# Computed substitution energy and change in volume per atom for point defects in crystals that contain tin

This table covers 14 point defects in crystals that contain tin. Its columns give the substitution energy and change in volume per atom, computed with PBE+D3(BJ) using GPAW 26.7.0.

```
crystal,crystal structure,defect,substitution energy (eV),change in volume (%)
GeSnSe3S,P3m1,"Bi-doped, cell of 24 atoms",0.148,4.353
ZrSn3Se8,P-3m1,"I-doped, cell of 36 atoms",-0.460,2.818
Sn2SeS3,P2/m,"Bi-doped, cell of 24 atoms",1.410,1.540
TiNbSn2S8,P3m1,"Bi-doped, cell of 36 atoms",1.579,1.199
TaSnSe4,P2/m,"Bi-doped, cell of 24 atoms",0.309,1.140
ZrHfSnSe6,P3m1,"Sb-doped, cell of 36 atoms",1.440,0.581
Sn4Se3S5,Cm,"Sb-doped, cell of 24 atoms",1.459,0.221
GeSn3Se8,P-3m1,"Bi-doped, cell of 36 atoms",0.839,-0.257
WSnSeS3,P3m1,"Bi-doped, −1% biaxial strain in the (0001) plane, cell of 24 atoms",2.001,-0.607
SnSeS,Cm,"Sb-doped, cell of 24 atoms",1.560,-0.723
HfSnSe2S2,Pm,"La-doped, cell of 24 atoms",-0.035,-0.841
HfSnSe4,P-3m1,"Cl-doped, cell of 24 atoms",-0.555,-0.860
GeSnS4,P3m1,"In-doped, cell of 24 atoms",0.843,-1.208
ZrSnS4,P3m1,"Al-doped, cell of 24 atoms",-0.395,-3.632
```

Put the substitution energy next to the change in volume per atom. No clear pattern shows up in this set. In the table, Bi-doped WSnSeS3 has the highest substitution energy. That value is 2.001 eV. At the other end sits Cl-doped HfSnSe4, with −0.555 eV.